Change in volume per atom, substitution energy and distance to the site's neighbours across a set of indium-doped crystals

Here we look at 9 indium-doped crystals. For each one, the change in volume per atom, substitution energy and distance to the site's neighbours were computed with PBE, using CP2K 2026.2, and the results are collected in the table.

<table>
<tr><th>crystal</th><th>crystal structure</th><th>defect</th><th>change in volume (%)</th><th>substitution energy (eV)</th><th>mean distance to neighbours (Å)</th></tr>
<tr><td>ZnHg2Te3</td><td>C2</td><td>In-doped, cell of 24 atoms</td><td>−1.52</td><td>0.1</td><td>2.94</td></tr>
<tr><td>KLaTi2O6</td><td>Amm2</td><td>In-doped, cell of 30 atoms</td><td>3.99</td><td>6.9</td><td>2.17</td></tr>
<tr><td>KHgSb</td><td>P-6m2</td><td>In-doped, cell of 24 atoms</td><td>1.15</td><td>0.5</td><td>2.85</td></tr>
<tr><td>Ge</td><td>P6_3/mmc</td><td>In-doped, cell of 36 atoms</td><td>1.15</td><td>0.7</td><td>2.62</td></tr>
<tr><td>SiGe5</td><td>R3</td><td>In-doped, cell of 24 atoms</td><td>2.50</td><td>0.5</td><td>2.62</td></tr>
<tr><td>SiGe2C</td><td>P-4m2</td><td>In-doped, cell of 32 atoms</td><td>1.89</td><td>1.7</td><td>2.52</td></tr>
<tr><td>W3Si5Ge</td><td>Cm</td><td>In-doped, cell of 27 atoms</td><td>2.48</td><td>2.2</td><td>2.74</td></tr>
<tr><td>YF3</td><td>ReO3 type</td><td>In-doped, cell of 32 atoms</td><td>−1.42</td><td>6.6</td><td>2.14</td></tr>
<tr><td>Si3Ge3N8</td><td>Pm</td><td>In-doped, cell of 28 atoms</td><td>3.67</td><td>3.1</td><td>2.05</td></tr>
</table>

As a rough rule, crystals with a larger distance to the site's neighbours tend to have a lower substitution energy. The trend breaks for In-doped KLaTi2O6 and In-doped Si3Ge3N8: In-doped KLaTi2O6 has a larger distance to the site's neighbours (2.17 Å, against 2.05 Å for In-doped Si3Ge3N8), but the substitution energy of In-doped KLaTi2O6 is higher, at 6.9 eV against 3.1 eV. Start by finding the ends of the range. In-doped KLaTi2O6 has the highest substitution energy in the table, 6.9 eV, and In-doped ZnHg2Te3 has the lowest substitution energy, 0.1 eV.

Each defect is neutral, and its energy is for atoms exchanged with the pure elements.